The values in this table come from r2SCAN calculations in the unnamed plane-wave code and cover the electron affinity, minimum direct gap and ionisation energy of 10 films with (010) faces. All calculations use structures relaxed beforehand with PBE.

| crystal | crystal structure | film | electron affinity (eV) | minimum direct gap (eV) | ionisation energy (eV) |
|---|---|---|---|---|---|
| ZrO2(010) | P2_1/c | 7.9 Å | 1.29 | 2.56 | 3.85 |
| Al2AsP(010) | Cm | 7.9 Å | 4.24 | 1.82 | 5.84 |
| GaIn3N4(010) | Cm | 3.5 Å | 4.14 | 1.61 | 5.55 |
| ScAlIn2N4(010) | Cm | 6.9 Å | 3.54 | 1.56 | 5.09 |
| MgCd3O4(010) | Cm | 8.9 Å | 4.67 | 1.31 | 5.97 |
| Cd2HgTe2Se(010) | Imm2 | 9.2 Å | 4.22 | 1.27 | 5.49 |
| GeSn(010) | P2_1/m | 6.6 Å, H-capped | 3.72 | 1.26 | 4.79 |
| Sc3Al2N5(010) | Immm | 8.9 Å | 2.77 | 1.25 | 4.02 |
| CuAsS(010) | Pnma | 5.7 Å | 3.98 | 1.11 | 5.09 |
| SiGe(010) | Amm2 | 13.9 Å, H-capped | 3.48 | 1.09 | 4.55 |

Ranking the crystals by electron affinity and by ionisation energy gives broadly similar orders, with a larger electron affinity usually meaning a higher ionisation energy. Cd2HgTe2Se(010) departs from this tendency: its electron affinity is larger than that of GaIn3N4(010) (4.22 eV against 4.14 eV), yet its ionisation energy is lower (5.49 eV against 5.55 eV). Of all entries, MgCd3O4(010) reaches the largest electron affinity (4.67 eV), while ZrO2(010) shows the smallest (1.29 eV).